# Calculated elastic constant C11, formation energy, longitudinal speed of sound and lattice parameter c of crystals of the NiAs type

For 10 crystals of the NiAs type, the table gives the elastic constant C11, formation energy, longitudinal speed of sound and lattice parameter c as obtained from PBEsol calculations carried out with VASP.

```
crystal,C11 (GPa),formation energy (eV/atom),longitudinal speed of sound (km/s),c (Å)
CoRh,427.80,0.085,5.9,8.31
CoSb,229.76,-0.221,5.2,5.12
TiO,423.87,-2.611,9.3,5.72
TiS,225.07,-1.589,7.9,6.41
CoAg,270.26,0.457,4.8,8.92
CoAs,268.55,-0.337,5.9,4.95
ZrSe,184.15,-1.412,5.7,7.38
CoBi,185.49,0.165,4.1,5.25
PtPb,139.30,-0.212,3.2,5.47
AlAs,145.28,-0.263,5.5,5.97
```

The longitudinal speed of sound and the formation energy run roughly against each other: a higher longitudinal speed of sound usually comes with a lower formation energy. The trend does not hold for CoRh and AlAs. With 5.9 km/s, CoRh has the higher longitudinal speed of sound (against 5.5 km/s for AlAs), but its formation energy is higher: 0.085 eV/atom against −0.263 eV/atom. Averaged over the 5 crystals that contain cobalt, the formation energy is 0.030 eV/atom. For the remaining crystals the mean is −1.217 eV/atom.